For 11 crystals that contain sulfur, the table gives the Young's modulus and longitudinal speed of sound as calculated with MACE-MPA-0 in MACE 0.3.16.

```
crystal,structure,Young's modulus (GPa),longitudinal speed of sound (km/s)
TlAgS,Pnma,23.41,2.297
Ag4SO,P-43m,15.10,3.221
MgHgS2,Cm,46.12,3.947
Ba3PbS4,Pm-3m,62.76,3.969
SiGeS3O,P1,40.49,4.233
LuYS3,R32,71.76,4.664
GaInS3,R-3,58.97,4.885
MgHgSi2S6,R3,77.91,5.120
Ga3CuP2S2,P-4m2,86.23,5.339
MgNi4S6,R-3,75.63,5.455
MgFeS2O8,Amm2,92.62,5.992
```

On the whole, a higher Young's modulus goes with a higher longitudinal speed of sound. Compare TlAgS and Ag4SO: the first has the higher Young's modulus, 23.41 GPa against 15.10 GPa, but its longitudinal speed of sound is lower, 2.297 km/s against 3.221 km/s.

The highest Young's modulus in the table belongs to MgFeS2O8, the lowest Young's modulus to Ag4SO. Averaged over the 4 crystals that contain magnesium, the Young's modulus is 73.07 GPa. Over the remaining crystals it is 51.25 GPa.